### The effective electron mass, minimum optical phonon frequency and band gap of selected crystals that contain magnesium, as calculated

This data set lists the effective electron mass, minimum optical phonon frequency and band gap of 12 crystals that contain magnesium, all calculated with PBEsol in the unnamed plane-wave code.

```
crystal      structure  electron mass (mₑ)  min. optical phonon at Γ (cm⁻¹)  band gap (eV)
Mg2ZrHfO6        Fm-3m               0.236                           -301.3           0.80
MgAu2SiSe3S         Cm               0.118                            -39.4           0.38
MgHgTe2          I-42d               0.080                             25.5           0.78
MgCd3Se2S2        P3m1               0.109                             28.8           0.85
MgZn5Te6          Pmm2               0.097                             33.9           1.34
MgZnCd2Se4        Amm2               0.093                             35.1           0.97
MgCd5SeS5         P31m               0.138                             42.8           1.29
MgGaInS4           R3m               0.204                             51.7           0.96
MgSiAs2          I-42d               0.345                             71.3           1.06
Mg2TeSe          P-6m2               0.322                            105.8           1.14
LiMg2GaS4        I-42m               0.294                            114.4           3.14
MgZnGe2O6           R3               0.278                            130.6           2.96
```

The band gaps and minimum optical phonon frequencies in the table broadly rise together, so that a crystal with a larger band gap usually also has a higher minimum optical phonon frequency. One departure from this trend is MgZn5Te6: its band gap of 1.34 eV is larger than that of MgGaInS4 (0.96 eV), yet its minimum optical phonon frequency, 33.9 cm⁻¹, is lower than the 51.7 cm⁻¹ of MgGaInS4. The minimum optical phonon frequency is highest for MgZnGe2O6, with 130.6 cm⁻¹, and lowest for Mg2ZrHfO6, with -301.3 cm⁻¹. Wherever a phonon table contains a negative frequency, that value denotes an imaginary mode, and the structure in question is therefore not stable as given. Not every crystal here is known to be makeable, since calculations of this kind do not settle that question, and some exist only on paper.